# Calculated volume per atom and maximum zone-centre phonon frequency without LO shift for crystals of two elements

Listed here are 9 crystals of two elements together with their volume per atom and maximum zone-centre phonon frequency without LO shift. The values come from LAK calculations run in VASP.

```
crystal,structure,volume per atom (Å³),"max. phonon at Γ, no LO shift (cm⁻¹)"
SiO2,rutile,7.8,957.48
TaC,rock salt,11.3,530.22
MgO,rock salt,9.3,400.26
WMo,Cmmm,16.2,234.57
NbBi,I4_1md,24.4,185.97
Rb2O,antifluorite,26.1,185.59
Rb2S,antifluorite,39.1,154.98
Rb2Se,antifluorite,43.7,106.13
Rb2Te,antifluorite,52.6,86.93
```

In most cases, a crystal whose maximum zone-centre phonon frequency without LO shift is higher has a smaller volume per atom. The trend does not hold for TaC and MgO. Although TaC has a higher maximum zone-centre phonon frequency without LO shift (530.22 cm⁻¹ versus 400.26 cm⁻¹), its volume per atom is larger, at 11.3 Å³ compared with 9.3 Å³. In the series Rb2O 185.59 cm⁻¹, Rb2S 154.98 cm⁻¹, Rb2Se 106.13 cm⁻¹, Rb2Te 86.93 cm⁻¹, only one element changes, moving down its group, and the maximum zone-centre phonon frequency without LO shift falls at each step. The 4 crystals that contain rubidium have a mean maximum zone-centre phonon frequency without LO shift of 133.41 cm⁻¹, while the others have a mean of 461.70 cm⁻¹.